16 point defects in crystals that contain oxygen are listed below with their gap between filled and empty levels and maximum atomic spin moment. All values were calculated with DD-RSH-CAM in VASP. The crystal structures were relaxed beforehand with r2SCAN.

```
crystal    crystal structure                            defect  gap between filled and empty levels (eV)  max. spin moment of an atom (μB)
La3SO3                   R-3        As-doped, cell of 28 atoms                                       0.5                               0.0
InGaZnO4                 R3m        Sr-doped, cell of 28 atoms                                       0.0                               0.1
In2CdO4               spinel                          6.25% Mg                                       1.3                               0.2
ZnSiO3                   R-3         B-doped, cell of 40 atoms                                       0.0                               0.3
MgO2                    Pa-3                           12.5% B                                       4.2                               0.3
TiO2                    Pnma         P-doped, cell of 24 atoms                                       1.6                               0.4
MgO                rock salt        As-doped, cell of 54 atoms                                       2.2                               0.4
Ta2O5                   C2/c  H interstitial, cell of 29 atoms                                       1.1                               0.5
SrTiO3      cubic perovskite        In-doped, cell of 40 atoms                                       1.6                               0.6
Al2O3                   R-3c        Te-doped, cell of 40 atoms                                       3.6                               0.7
HfO2                  P2_1/c        Cd-doped, cell of 24 atoms                                       2.2                               0.7
Ga4CdO7                 C2/c        Hg-doped, cell of 24 atoms                                       3.7                               0.7
LiNbO3                   R3c        Ca-doped, cell of 40 atoms                                       4.1                               0.8
Ba2TaBiO6                R-3         W-doped, cell of 40 atoms                                       2.2                               0.8
V2O5                    Pmmn        Zr-doped, cell of 28 atoms                                       4.3                               0.8
BiFeO3                   R3c        Cr-doped, cell of 30 atoms                                       4.0                               4.4
```

Where the gap between filled and empty levels is larger, the maximum atomic spin moment is usually larger too. MgO2 with 12.5% B runs against this: its gap between filled and empty levels is larger than that of Cd-doped HfO2 (4.2 eV against 2.2 eV), yet its maximum atomic spin moment is smaller (0.3 μB against 0.7 μB).